## Computed elastic constant C33, longitudinal speed of sound and elastic constant C11 for crystals of space group I4/mmm

For this numerical experiment the elastic constant C33, longitudinal speed of sound and elastic constant C11 of 10 crystals of space group I4/mmm were calculated with MACE-MPA-0, using MACE, and the results are collected in the following table.

| crystal | C33 (GPa) | longitudinal speed of sound (km/s) | C11 (GPa) |
|---|---|---|---|
| Mg4Bi2O | 82.61 | 3.546 | 76.79 |
| BaBe2As2 | 103.84 | 4.793 | 135.02 |
| Al3Fe4 | 175.89 | 6.104 | 164.12 |
| CoPd8 | 189.97 | 4.521 | 246.76 |
| Co2Cu | 227.42 | 5.572 | 291.28 |
| TaNi2Si2 | 251.72 | 4.955 | 184.09 |
| Fe3Co2 | 290.11 | 6.618 | 312.63 |
| Ni3Ru4 | 357.34 | 6.196 | 416.46 |
| TiNb2N3 | 502.24 | 7.717 | 418.08 |
| ZrNb2CN2 | 553.51 | 7.005 | 445.30 |

Within the table, ZrNb2CN2 has the highest elastic constant C33, at 553.51 GPa, while Mg4Bi2O has the lowest, at 82.61 GPa. A general tendency emerges from the data, in that a higher elastic constant C33 is usually found in crystals with a higher elastic constant C11. One pair that departs from this trend is CoPd8 and TaNi2Si2. Although the elastic constant C11 of CoPd8 is higher (246.76 GPa compared with 184.09 GPa), its elastic constant C33 of 189.97 GPa is lower than the 251.72 GPa found for TaNi2Si2.